## Crystals of four elements, with calculated shear modulus, density and mean nearest-neighbour distance

Each row of the table is one of 10 crystals of four elements, and the columns give its shear modulus, density and mean nearest-neighbour distance. The numbers were calculated in the unnamed code with PBEsol+U.

| crystal | shear modulus (GPa) | density (g/cm³) | mean nearest-neighbour distance (Å) |
|---|---|---|---|
| Ca2CrWO8 (I-4m2) | 28.9 | 4.326 | 1.8197 |
| Mg3Zn2CdO6 (P31m) | 38.4 | 4.559 | 1.9920 |
| Sr2TiGeO6 (Fm-3m) | 119.8 | 5.711 | 2.0670 |
| Sr2HfGeO6 (Fm-3m) | 107.4 | 7.077 | 2.0887 |
| KLaZr2O6 (P4/mmm) | 86.3 | 5.454 | 2.2154 |
| Ba2ZrSnO6 (P4/mmm) | 96.9 | 6.737 | 2.2368 |
| BaCaZr2O6 (Fm-3m) | 93.5 | 5.329 | 2.2421 |
| Ba2ZrHfO6 (P4/mmm) | 102.0 | 7.337 | 2.2541 |
| Mg3Zn2CdSe6 (P31m) | 17.6 | 4.340 | 2.5005 |
| AlGaCu2Te4 (I-4) | 25.7 | 5.645 | 2.5805 |

The shear modulus ranges from 17.6 GPa for Mg3Zn2CdSe6 to 119.8 GPa for Sr2TiGeO6. As a rule, the shear modulus is higher where the density is higher. This is a tendency, not a strict law. Compare Ba2ZrHfO6 with Sr2TiGeO6. Although Ba2ZrHfO6 has the higher density (7.337 g/cm³, against 5.711 g/cm³), its shear modulus of 102.0 GPa is lower than the 119.8 GPa of Sr2TiGeO6. The mean shear modulus is 94.7 GPa among the 4 crystals that contain zirconium and 56.3 GPa among the others. The density is almost the same for Sr2TiGeO6 (5.711 g/cm³) and AlGaCu2Te4 (5.645 g/cm³), yet the shear modulus differs clearly, 119.8 GPa against 25.7 GPa. Not every crystal here is known to be makeable. These calculations cannot show that, and some of the entries exist only on paper.